# A table of crystals of three elements with their elastic constant C33, elastic constant C11 and elastic constant C13

We consider 19 crystals of three elements. Their elastic constant C33, elastic constant C11 and elastic constant C13, given in the table, are results of PET-OMat-S calculations carried out in UPET 0.3.1. It should be kept in mind that the mean atomic mass follows from the formula alone and is not a computed result.

```
crystal,structure,mean atomic mass (u),C33 (GPa),C11 (GPa),C13 (GPa)
NiCu3Ru,I4mm,70,209,263,154.1
Ga2NiPt,P4/mmm,98,172,147,151.8
AgPN2,I-42d,42,243,283,140.3
PtW2Ge5,P4/mmm,116,153,84,133.1
Zr2HfN3,I4/mmm,67,461,414,117.5
Pt2NCl,P-4m2,110,224,173,108.1
CrMoC,I-4m2,53,252,535,106.1
AuSbO2,R-3m,88,199,111,83.2
Zr6Sn2B,P-62m,88,162,187,81.1
Al6Cu2Ru,P-3m1,43,160,146,73.1
Ir2SiGe,P4/mmm,121,392,336,58.7
EuCo3Ag2,P6/mmm,91,189,164,50.6
PdSnSb2,R3m,117,74,61,44.0
TbYZn4,P6/mmm,85,88,132,35.0
GaAlP2,P3m1,40,173,148,34.5
Al6SbAs5,P3m1,55,130,117,32.2
Zn2CdTe3,P6_3mc,104,77,63,22.4
HgCdTe2,P3m1,142,59,50,17.8
KNaTe,P4/nmm,63,27,31,11.8
```

A higher elastic constant C11 is generally accompanied by a higher elastic constant C33 in this table. One exception is Zr6Sn2B. Its elastic constant C11 of 187 GPa exceeds the 111 GPa of AuSbO2, while its elastic constant C33, at 162 GPa, is lower than that of AuSbO2, at 199 GPa. Averaged over the 3 crystals that contain tellurium, the elastic constant C11 is 48 GPa. For the remaining crystals the mean is 206 GPa. The elastic constant C11 is highest for CrMoC, which reaches 535 GPa, and lowest for KNaTe, which has 31 GPa.